Table: lattice parameter c and mean nearest-neighbour distance of crystals of the CdI2 type

Below are 11 crystals of the CdI2 type. For each one, the table gives lattice parameter c and mean nearest-neighbour distance. The values come from SevenNet-0+D3(BJ) calculations in SevenNet 0.13.0.

```
crystal,c (Å),mean nearest-neighbour distance (Å)
PtO2,4.17,2.051
PtS2,4.83,2.396
ZrS2,5.67,2.564
SnS2,5.84,2.580
SiS2,5.93,2.292
MgCl2,5.96,2.503
ZrSe2,6.02,2.693
CaBr2,6.23,2.896
SiSe2,6.31,2.474
MgBr2,6.35,2.675
MgI2,6.79,2.915
```

Crystals with a larger mean nearest-neighbour distance mostly have a larger lattice parameter c as well. SnS2 and SiSe2 are one exception. The mean nearest-neighbour distance of SnS2 is larger (2.580 Å against 2.474 Å). But its lattice parameter c is smaller (5.84 Å against 6.31 Å). A further exception is ZrS2 compared with SiS2. ZrS2 has a larger mean nearest-neighbour distance (2.564 Å vs. 2.292 Å), but its lattice parameter c is smaller (5.67 Å vs. 5.93 Å). The mean nearest-neighbour distance ranges from 2.051 Å for PtO2 to 2.915 Å for MgI2.